Computed band gaps in crystals that contain oxygen

Below are 9 crystals that contain oxygen. Their band gaps come from r2SCAN calculations run in VASP. These values rest on structures relaxed earlier with PBE. Mean atomic masses are given for comparison. They follow from the formula and are not an output of the calculations.

| crystal | band gap (eV) | mean atomic mass (u) |
|---|---|---|
| Mg2Al3GaO8 (C2/m) | 4.6 | 23.38 |
| Ca4Se3SO12 (Pm) | 4.3 | 31.06 |
| Mg5CdO6 (C2/m) | 3.5 | 27.49 |
| BaCaZr2O6 (P4mm) | 3.5 | 45.59 |
| LuGa3O6 (R3) | 3.3 | 48.01 |
| Hf2GeO6 (Immm) | 1.2 | 58.40 |
| GeNi2O4 (I-42m) | 0.0 | 36.29 |
| RuSnPb2O6 (P4/mmm) | 0.0 | 73.02 |
| Ba2ZrFeO6 (Fm-3m) | 0.0 | 51.77 |

Sorting by band gap roughly sorts by mean atomic mass as well, but in the opposite direction. LuGa3O6 and GeNi2O4 go the other way. Although the band gap of LuGa3O6 is larger (3.3 eV versus 0.0 eV), its mean atomic mass of 48.01 u is higher than the 36.29 u found for GeNi2O4.